**Vanadium-doped crystals: density of states near the Fermi level, distance to the site's neighbours, change in volume per atom and substitution energy**

For 9 vanadium-doped crystals, the table gives the density of states near the Fermi level, distance to the site's neighbours, change in volume per atom and substitution energy as calculated with r2SCAN in the unnamed code.

| crystal | crystal structure | defect | DOS within 0.4 eV of the Fermi level (states/eV per atom) | mean distance to neighbours (Å) | change in volume (%) | substitution energy (eV) |
|---|---|---|---|---|---|---|
| ZrHf3C4 | Pmmm | V-doped, cell of 32 atoms | 0.167 | 2.24 | -2.0 | 1.891 |
| TiB2 | P6/mmm | V-doped, cell of 24 atoms | 0.181 | 2.35 | -1.2 | 1.080 |
| HfTa2C3 | Immm | V-doped, cell of 30 atoms | 0.286 | 2.23 | -0.9 | 0.815 |
| Ta2GaC | P6_3/mmc | V-doped, cell of 32 atoms | 0.360 | 2.08 | -0.9 | 0.103 |
| Al | I4/mmm | V-doped, cell of 36 atoms | 0.398 | 2.77 | -0.8 | -0.598 |
| TiAl2W3C2 | P3m1 | V-doped, cell of 32 atoms | 0.431 | 2.04 | -0.6 | -1.523 |
| TaNb2Co3 | P4/mmm | V-doped, cell of 24 atoms | 0.491 | 2.62 | -1.3 | 0.055 |
| W2B | I4/mcm | V-doped, cell of 24 atoms | 0.502 | 2.73 | -0.9 | -0.810 |
| MoN | WC type | V-doped, cell of 36 atoms | 0.539 | 2.13 | -0.8 | -2.039 |

Crystals with a higher substitution energy tend to have a lower density of states near the Fermi level, although the trend is not strict. The tendency does not hold for V-doped TaNb2Co3 and V-doped Al. With a substitution energy of 0.055 eV, V-doped TaNb2Co3 exceeds V-doped Al (-0.598 eV) in this respect, but its density of states near the Fermi level of 0.491 states/eV per atom is higher than that of V-doped Al, which is 0.398 states/eV per atom. With 0.539 states/eV per atom, V-doped MoN tops the table in density of states near the Fermi level, and V-doped ZrHf3C4 comes last with 0.167 states/eV per atom.